## Mean nearest-neighbour distance and formation energy of crystals of space group I4_1/amd

PET-OMAD-S calculations in UPET give the mean nearest-neighbour distance and formation energy of the 7 crystals of space group I4_1/amd listed here.

| crystal | mean nearest-neighbour distance (Å) | formation energy (eV/atom) |
|---|---|---|
| P2Se | 2.4655 | 0.1447 |
| TiAl2 | 2.7144 | −0.4345 |
| BaSrAg4As4 | 2.7953 | −0.4709 |
| ScInN2 | 2.2267 | −0.9127 |
| ScGaN2 | 2.0684 | −1.0909 |
| MgHfN2 | 2.1860 | −1.6127 |
| ScAlN2 | 2.0354 | −1.6229 |

Crystals with a larger mean nearest-neighbour distance mostly have a higher formation energy as well. Exceptions exist. For BaSrAg4As4, the mean nearest-neighbour distance is 2.7953 Å and the formation energy −0.4709 eV/atom, for P2Se they are 2.4655 Å and 0.1447 eV/atom, so the mean nearest-neighbour distance of BaSrAg4As4 is larger while its formation energy is lower. In the series ScAlN2 2.0354 Å, ScGaN2 2.0684 Å, ScInN2 2.2267 Å, one element moves down its group and the mean nearest-neighbour distance rises at each step.